### Crystals of space group R32 that contain oxygen and their lattice parameter c and density

Listed below are 10 crystals of space group R32 that contain oxygen together with their lattice parameter c and density. These values were obtained from calculations with PET-MAD-S 1.6+D3(BJ) performed in UPET 0.3.1. The mean atomic mass given in the table was not a result of the calculations but followed directly from the chemical formula.

```
crystal    mean atomic mass (u)  c (Å)  density (g/cm³)
BaLa2TiO6                 55.90  15.92              5.3
ScInO3                    41.55  14.42              5.7
Sc2TiPbO6                 44.10  14.09              5.8
LaYAl2O6                  37.78  12.86              6.0
AlInO3                    37.96  13.55              6.0
BaZr3O6                   50.70  13.76              6.2
LuYAl2O6                  41.38  12.54              7.0
GaInO3                    46.51  13.87              7.0
KLiTa2O6                  50.39  13.73              7.0
CdSnO3                    55.82  14.36              7.2
```

The mean atomic mass and the lattice parameter c tended to rise together: where the mean atomic mass was higher, the lattice parameter c was usually larger as well. This did not hold for BaZr3O6 and ScInO3. The mean atomic mass of BaZr3O6, 50.70 u, exceeded that of ScInO3, 41.55 u, but the lattice parameter c of BaZr3O6 was smaller, at 13.76 Å against 14.42 Å. Separating the 3 crystals that contain aluminium from the others gave a mean lattice parameter c of 12.98 Å for the former and 14.31 Å for the latter. The lattice parameter c ranged from 12.54 Å for LuYAl2O6 to 15.92 Å for BaLa2TiO6.